Listed are 9 films that contain sulfur with their surface energy, ionisation energy and band gap, as calculated with PBEsol in GPAW.

| crystal | crystal structure | film | surface energy (J/m²) | ionisation energy (eV) | band gap (eV) |
|---|---|---|---|---|---|
| CdPb2SeS2(10-10) | P-3m1 | 10.7 Å | 0.5 | 5.0 | 0.544 |
| ScCuS2(11-20) | P3m1 | 5.6 Å | 0.8 | 5.0 | 0.901 |
| SnPbTeS(11-20) | R3m | 4.3 Å | 0.2 | 4.7 | 1.180 |
| AlGaS3(010) | Cm | 7.2 Å | 0.4 | 5.5 | 1.396 |
| Na3LiS4(11-20) | P-6m2 | 4.3 Å | 0.4 | 3.9 | 1.621 |
| HfSnS3(010) | Pnma | 3.7 Å | 0.4 | 6.3 | 2.005 |
| Mg3HgTe3S(11-20) | P3m1 | 4.5 Å | 0.3 | 5.7 | 2.432 |
| KHS(110) | P2_1/m | 9.5 Å | 0.1 | 4.6 | 3.201 |
| BaCSNCl(010) | P2_1/m | 4.6 Å | 0.2 | 6.5 | 4.138 |

A larger band gap generally goes with a lower surface energy in this set. HfSnS3(010) departs from this. Its band gap is larger than that of SnPbTeS(11-20) (2.005 eV against 1.180 eV), yet its surface energy is higher (0.4 J/m² against 0.2 J/m²).